This table collects our PBEsol results for the change in volume per atom, distance to the site's neighbours, density of states near the Fermi level and substitution energy of 19 point defects in crystals that contain aluminium. We run all calculations in the unnamed plane-wave code.

\begin{tabular}{lrrrrrr}
\hline
crystal & crystal structure & defect & change in volume (\%) & mean distance to neighbours (Å) & DOS within 0.4 eV of the Fermi level (states/eV per atom) & substitution energy (eV) \\
\hline
TiAl & P4/mmm & Ta-doped, cell of 32 atoms & 0.18 & 2.8200 & 0.9 & 0.29 \\
MnAlFeAu & F-43m & Co-doped, cell of 32 atoms & -2.41 & 2.4471 & 0.6 & -0.56 \\
NbAlCo2 & Heusler & Ni-doped, cell of 32 atoms & 0.06 & 2.5544 & 0.6 & 0.19 \\
AlPt3 & I4/mcm & Ga-doped, cell of 32 atoms & 0.17 & 2.7565 & 0.5 & 0.97 \\
AlCo & CsCl type & Cu-doped, cell of 32 atoms & 0.92 & 2.4834 & 0.5 & 1.08 \\
AlFeCo2 & Heusler & Cd-doped, cell of 32 atoms & 1.45 & 2.5259 & 0.5 & 2.48 \\
Al5Ni3 & C2/m & Cd-doped, cell of 32 atoms & 1.34 & 2.7145 & 0.4 & 1.08 \\
Al12CuRu & Amm2 & Cd-doped, cell of 56 atoms & 0.79 & 2.9214 & 0.4 & 0.45 \\
Al2NiPt & I4/mmm & Au-doped, cell of 32 atoms & 0.75 & 2.7999 & 0.4 & 1.42 \\
TiAl6W & P4/mmm & Mo-doped, cell of 32 atoms & -0.01 & 2.7823 & 0.4 & -0.64 \\
Zr5Al2C3 & R-3m & Hf-doped, cell of 30 atoms & -0.29 & 2.2513 & 0.3 & -0.03 \\
La2MgZn3Al4 & P-4m2 & Sn-doped, cell of 30 atoms & 1.16 & 2.6989 & 0.3 & -0.03 \\
Ta6AlSiC4 & P-6m2 & N-doped, cell of 48 atoms & -0.12 & 2.2140 & 0.3 & -0.66 \\
CaAl8Au4Si & P4mm & Pt-doped, cell of 28 atoms & -0.50 & 2.4845 & 0.3 & -0.99 \\
NbAlRu2 & Heusler & Sn-doped, cell of 32 atoms & 1.10 & 2.7057 & 0.3 & 1.35 \\
Al3Cu2 & P-3m1 & Ge-doped, cell of 30 atoms & 0.86 & 2.5262 & 0.3 & 0.87 \\
AlPd & P2\_13 & Ni-doped, cell of 32 atoms & -0.90 & 2.7353 & 0.3 & 0.76 \\
AlMoB & Cmcm & Cl-doped, cell of 30 atoms & 5.00 & 2.1653 & 0.3 & 6.19 \\
Al6Ni2CuPt & P3m1 & Sn-doped, cell of 30 atoms & 1.65 & 2.5386 & 0.2 & 0.93 \\
\hline
\end{tabular}

Cl-doped AlMoB has the highest substitution energy in the table, 6.19 eV, and Pt-doped CaAl8Au4Si has the lowest substitution energy, -0.99 eV. In most cases, a larger change in volume per atom goes with a higher substitution energy. The tendency does not hold for Sn-doped La2MgZn3Al4 and Ga-doped AlPt3. Although Sn-doped La2MgZn3Al4 has the larger change in volume per atom of the two, 1.16 % against 0.17 %, its substitution energy of -0.03 eV is lower than the 0.97 eV of Ga-doped AlPt3. The report treats neutral defects and gives their energies for atom exchange with the pure elements.